The mean nearest-neighbour distance and density of crystals that contain niobium

The following table gives calculated values for 9 crystals that contain niobium: the mean nearest-neighbour distance and density, obtained with PBE in GPAW 26.7.0. The mean atomic mass is not a result of the calculations. It follows directly from the chemical formula.

| crystal | structure | mean nearest-neighbour distance (Å) | mean atomic mass (u) | density (g/cm³) |
|---|---|---|---|---|
| TaNbAl2O8 | Cm | 1.88 | 38 | 5.2 |
| Ta2NbCo9 | P-3m1 | 2.57 | 82 | 11.3 |
| TiTaNbC3 | P3m1 | 2.21 | 60 | 9.1 |
| TaNb4C2N3 | Pm | 2.24 | 62 | 9.2 |
| NbRuN2 | P4/mmm | 2.16 | 55 | 8.9 |
| TaNb3Ge2Se2 | C2 | 2.63 | 95 | 8.9 |
| TiNbSi4 | Amm2 | 2.52 | 42 | 4.8 |
| TiNb | CsCl type | 2.83 | 70 | 6.7 |
| NbSi3C4 | P3m1 | 1.93 | 28 | 4.1 |

There is a general trend in the table. When the density is higher, the mean atomic mass is in most cases higher as well. Not every pair follows the tendency. TaNb4C2N3 has the higher density (9.2 g/cm³, compared with 8.9 g/cm³ for TaNb3Ge2Se2), yet its mean atomic mass is lower (62 u, compared with 95 u). The atoms of TaNb3Ge2Se2 weigh more on average than those of TaNb4C2N3, yet TaNb3Ge2Se2 is less dense. The reason is the volume per atom, which is 17.8 Å³ for TaNb3Ge2Se2 and 11.1 Å³ for TaNb4C2N3.